**Effective hole mass and minimum direct gap of crystals that contain germanium**

Below are GLLB-SC values of effective hole mass and minimum direct gap for 11 crystals that contain germanium, obtained with GPAW 26.7.0. Structures were relaxed beforehand with PBEsol.

| crystal | hole mass (mₑ) | minimum direct gap (eV) |
|---|---|---|
| Cs2Ge2I3Br3 (Cm) | 0.1 | 0.92 |
| SiGe (I-4m2) | 0.2 | 0.93 |
| Si3Ge (P3m1) | 0.2 | 1.14 |
| HfPtGe (half-Heusler) | 0.3 | 1.73 |
| GeSnSe4 (I-4) | 0.4 | 2.29 |
| HfSiGe4N8 (R3m) | 1.0 | 3.14 |
| CdGePbS4 (I-4) | 1.0 | 3.67 |
| Si3GeO8 (P2/m) | 1.6 | 6.37 |
| GeSnO4 (Pmn2_1) | 1.8 | 2.92 |
| ZrHfGeSnO8 (Pm) | 2.4 | 4.32 |
| Si3GeO8 (C2) | 2.9 | 8.30 |

Si3GeO8 (C2) has the largest minimum direct gap (8.30 eV), Cs2Ge2I3Br3 the smallest (0.92 eV). Effective hole mass and minimum direct gap tend to increase together across the table. The trend does not hold for GeSnO4 and CdGePbS4: with a larger effective hole mass (1.8 mₑ against 1.0 mₑ), GeSnO4 has a smaller minimum direct gap (2.92 eV against 3.67 eV). The 4 crystals that contain oxygen have a mean minimum direct gap of 5.48 eV, against 1.97 eV for the rest.